### Worked example: volume per atom, density and formation energy of crystals that contain silicon

The table below lists the volume per atom, density and formation energy of 9 crystals that contain silicon, all calculated with PET-MAD-S 1.6 in UPET.

<table>
<tr><th>crystal</th><th>structure</th><th>volume per atom (Å³)</th><th>density (g/cm³)</th><th>formation energy (eV/atom)</th></tr>
<tr><td>Th2Si</td><td>I4/mcm</td><td>26.38</td><td>10.326</td><td>-0.560</td></tr>
<tr><td>Ge2SiN4</td><td>P2_1/m</td><td>11.63</td><td>4.680</td><td>-0.558</td></tr>
<tr><td>Si5GeN8</td><td>I-4</td><td>9.81</td><td>3.929</td><td>-1.030</td></tr>
<tr><td>Si2Ge3C5</td><td>Cm</td><td>11.41</td><td>4.862</td><td>0.284</td></tr>
<tr><td>TaW2MoSi8</td><td>P2/m</td><td>13.55</td><td>8.879</td><td>-0.358</td></tr>
<tr><td>SiPbC2</td><td>P3m1</td><td>14.20</td><td>7.580</td><td>0.842</td></tr>
<tr><td>Nb2Si3C5</td><td>Imm2</td><td>11.84</td><td>4.628</td><td>0.012</td></tr>
<tr><td>HfTiWMoSi4</td><td>Pmm2</td><td>15.43</td><td>8.319</td><td>-0.252</td></tr>
<tr><td>Ti3VSi4</td><td>Pmmm</td><td>14.05</td><td>4.535</td><td>-0.469</td></tr>
</table>

Of the crystals in the table, Th2Si has the highest density, at 10.326 g/cm³, and Si5GeN8 has the lowest, at 3.929 g/cm³. In most cases, a crystal whose density is higher also has a larger volume per atom. Compared with Ti3VSi4, Si2Ge3C5 has the higher density (4.862 g/cm³ against 4.535 g/cm³), yet its volume per atom of 11.41 Å³ is smaller than the 14.05 Å³ of Ti3VSi4. We can work out the density from two numbers: the mean atomic mass and the volume per atom. Dividing the first by the second, with u and Å³ as units, and then multiplying by 1.6605 gives g/cm³. Averaged over the 3 crystals that contain germanium, the density is 4.490 g/cm³, compared with 7.378 g/cm³ for the remaining crystals.